For 12 films with (001) faces we computed the ionisation energy, electron affinity and minimum direct gap at the SCAN level in VASP. The results are given in the following table. For the structures, we relied on a prior relaxation with PBEsol.

| crystal | crystal structure | film | ionisation energy (eV) | electron affinity (eV) | minimum direct gap (eV) |
|---|---|---|---|---|---|
| Sn3Se2O4(001) | – | 8 Å, Se at the surface | 6.2 | 5.289 | 0.9 |
| NaCl(001) | rock salt | 11.2 Å | 7.1 | 1.165 | 5.9 |
| Al2O3(001) | C2/m | 10.9 Å | 6.9 | 3.500 | 3.4 |
| SnO2(001) | rutile | 9.6 Å | 7.0 | 5.882 | 1.1 |
| LiBr(001) | rock salt | 13.5 Å | 6.9 | 1.087 | 5.8 |
| KI(001) | rock salt | 7.0 Å | 6.0 | 1.269 | 4.8 |
| YN(001) | – | 15 Å, Y at the surface | 3.4 | 2.837 | 0.5 |
| MgO(001) | rock salt | 10.5 Å | 5.5 | 1.276 | 4.2 |
| PtP2(001) | Pa-3 | 11.4 Å | 5.6 | 5.242 | 0.4 |
| ZrO2(001) | – | 8 Å, O at the surface | 7.4 | 3.067 | 4.4 |
| PbSe(001) | rock salt | 18.3 Å | 4.6 | 3.619 | 0.9 |
| TiO2(001) | Pnma | 9.0 Å | 6.9 | 3.905 | 3.1 |

As a rule of thumb for this table, the larger the electron affinity, the smaller the minimum direct gap, although the trend is not strict. The trend does not hold for TiO2(001) and YN(001). The electron affinity is 3.905 eV for TiO2(001) and 2.837 eV for YN(001), while the minimum direct gap is 3.1 eV for TiO2(001), which is larger than the 0.5 eV of YN(001). The minimum direct gap is largest for NaCl(001) (5.9 eV) and smallest for PtP2(001) (0.4 eV).